**Table of outward shift of the neighbours, maximum shift of a host atom and defect formation energy for germanium vacancies**

Below are the outward shift of the neighbours, maximum shift of a host atom and defect formation energy of 12 germanium vacancies, all computed with SevenNet-0 using SevenNet 0.13.0.

| crystal | crystal structure | defect | mean outward shift of neighbours (Å) | max. shift of a host atom (Å) | defect formation energy (eV) |
|---|---|---|---|---|---|
| SiGe | R3m | Ge vacancy (next to 4 Si), cell of 31 atoms | −0.278 | 0.3 | 2.338 |
| Si5Ge2 | R-3m | Ge vacancy (next to 1 Ge and 3 Si), cell of 41 atoms | −0.292 | 0.4 | 2.129 |
| Ge | P6_3/mmc | Ge vacancy (site 1 of 2), cell of 31 atoms | −0.299 | 0.4 | 1.069 |
| Ge9Sn | R3m | Ge vacancy (site 7 of 9), cell of 29 atoms | −0.304 | 0.4 | 1.143 |
| Mg2Ge | antifluorite | Ge vacancy, cell of 23 atoms | −0.047 | 0.0 | 1.255 |
| Si4Ge4SnC | Cm | Ge vacancy (site 4 of 4), cell of 29 atoms | −0.545 | 1.0 | 1.281 |
| Ge2SiN4 | Pm | Ge vacancy (site 1 of 4), cell of 41 atoms | 0.000 | 0.2 | 8.511 |
| ZrHfGe2O8 | I-4 | Ge vacancy (site 2 of 2), cell of 23 atoms | 0.193 | 0.2 | 10.893 |
| Si2GeSn3 | P3m1 | Ge vacancy, cell of 23 atoms | −0.359 | 0.4 | 0.873 |
| Si4Ge | R3m | Ge vacancy (site 1 of 2), cell of 29 atoms | −0.280 | 0.3 | 2.276 |
| SiGe7 | Pmn2_1 | Ge vacancy (site 6 of 7), cell of 31 atoms | −0.285 | 0.3 | 1.156 |
| Si2GeO6 | C2 | Ge vacancy, cell of 35 atoms | −0.058 | 0.2 | 12.512 |

A higher defect formation energy tends to go with a larger outward shift of the neighbours. The Ge vacancy in Si4Ge4SnC and the Ge vacancy in Ge are an exception. With 1.281 eV against 1.069 eV, the Ge vacancy in Si4Ge4SnC has the higher defect formation energy, yet its outward shift of the neighbours of −0.545 Å is smaller than the −0.299 Å of the Ge vacancy in Ge. At 12.512 eV, the defect formation energy of the Ge vacancy in Si2GeO6 is the highest in the table. At 0.873 eV, that of the Ge vacancy in Si2GeSn3 is the lowest.

Each defect is neutral, and its energy counts atoms as exchanged with the pure elements.